For 9 crystals of space group R3m, the transverse speed of sound, shear modulus, elastic constant C11 and elastic constant C12 were calculated with EAM in LAMMPS. The values are collected in the following table.

| crystal | transverse speed of sound (km/s) | shear modulus (GPa) | C11 (GPa) | C12 (GPa) |
|---|---|---|---|---|
| CoCu2Ag | 1.89 | 33 | 182.65 | 101.33 |
| Fe2Co2Pt | 1.96 | 45 | 250.21 | 126.78 |
| CoNi2Pt2 | 1.96 | 58 | 295.28 | 163.94 |
| Ta2Co9Mo | 2.23 | 56 | 277.66 | 191.33 |
| Fe2Co2Pd | 2.32 | 49 | 242.72 | 114.47 |
| Co3Ni3Pt | 2.37 | 63 | 285.59 | 139.61 |
| Fe2Co2Ni | 2.37 | 48 | 256.66 | 108.54 |
| FeNi2Cu | 2.63 | 60 | 263.80 | 103.10 |
| Ti3Cu7Mo3 | 2.67 | 57 | 242.02 | 108.72 |

With 191.33 GPa, the elastic constant C12 of Ta2Co9Mo is the highest in the table. That of CoCu2Ag, 101.33 GPa, is the lowest. A crystal with a higher elastic constant C11 usually also has a higher elastic constant C12, with some exceptions. The trend does not hold for FeNi2Cu and Fe2Co2Pd. Although the elastic constant C11 of FeNi2Cu is higher, at 263.80 GPa compared with 242.72 GPa, its elastic constant C12 is lower: 103.10 GPa against 114.47 GPa.